The distance to the site's neighbours and change in volume per atom in this table belong to 19 hafnium-doped crystals that contain oxygen and result from calculations with PET-OMat-S in UPET.

```
crystal	crystal structure	defect	mean distance to neighbours (Å)	change in volume (%)
Ba3V2O8	R-3m	Hf-doped, cell of 26 atoms	1.95	3.789
SrTiO3	I4/mcm	Hf-doped, cell of 40 atoms	2.06	2.699
ZrTi3O8	C222	Hf-doped, cell of 36 atoms	2.07	1.727
TiCoO3	R-3	Hf-doped, cell of 40 atoms	2.09	1.429
TiO	NiAs type	Hf-doped, cell of 36 atoms	2.20	1.326
MgTa2O6	P4_2/mnm	Hf-doped, cell of 36 atoms	2.08	1.033
ScNbSi2O8	I-4m2	Hf-doped, cell of 48 atoms	2.20	0.968
BaSb2O6	P-31m	Hf-doped, cell of 27 atoms	2.10	0.638
Zr3TiO8	P-43m	Hf-doped, cell of 48 atoms	2.00	0.623
CuScO2	P6_3/mmc	Hf-doped, cell of 32 atoms	2.10	0.459
K2TaNbO6	Pm	Hf-doped, cell of 40 atoms	2.09	0.433
WSnO5	Cm	Hf-doped, cell of 42 atoms	2.07	0.025
ScAlO3	Pnma	Hf-doped, cell of 40 atoms	2.25	-0.059
BaSrZrTiO6	I-4	Hf-doped, cell of 40 atoms	2.09	-0.258
BiFeO3	R3c	Hf-doped, cell of 30 atoms	2.13	-0.466
Ce2YO3	P-3m1	Hf-doped, cell of 24 atoms	2.21	-1.492
Y2TaNbO8	C2	Hf-doped, cell of 24 atoms	2.23	-3.317
LaB3O6	C2/c	Hf-doped, cell of 40 atoms	2.48	-3.342
LaAgO2	R-3m	Hf-doped, cell of 28 atoms	2.13	-4.231
```

The distance to the site's neighbours and the change in volume per atom mostly move in opposite directions: where the distance to the site's neighbours is larger, the change in volume per atom is usually smaller. The tendency breaks for Hf-doped TiO and Hf-doped WSnO5. With 2.20 Å against 2.07 Å, the distance to the site's neighbours of Hf-doped TiO is larger, yet its change in volume per atom (1.326 %) is larger than that of Hf-doped WSnO5 (0.025 %). Hf-doped ScAlO3 (2.25 Å) and Hf-doped Y2TaNbO8 (2.23 Å) hardly differ in distance to the site's neighbours. Their change in volume per atom values, −0.059 % and −3.317 %, differ clearly.